## Calculated lattice parameter a, density of states near the Fermi level and elastic constant C44 for a set of crystals of the CsCl type that contain copper

For 6 crystals of the CsCl type that contain copper, the lattice parameter a, density of states near the Fermi level and elastic constant C44 listed in the table are results of calculations carried out with GPAW at the PBE level.

```
crystal,a (Å),DOS within 0.2 eV of the Fermi level (states/eV per atom),C44 (GPa)
ScCu,3.26,0.70,48.4
CuRu,2.96,1.30,168.4
CdCu,3.20,0.27,57.4
ZnCu,2.97,0.25,83.6
LiCu,2.97,0.30,41.8
YCu,3.48,0.60,36.2
```

- The data suggest that the elastic constant C44 is generally lower in crystals whose lattice parameter a is larger.
- A counterexample is provided by CdCu, whose lattice parameter a is larger than that of LiCu (3.20 Å against 2.97 Å) while its elastic constant C44 is higher (57.4 GPa against 41.8 GPa).
- YCu has the lowest elastic constant C44 in the table, 36.2 GPa, whereas that of CuRu, 168.4 GPa, is the highest.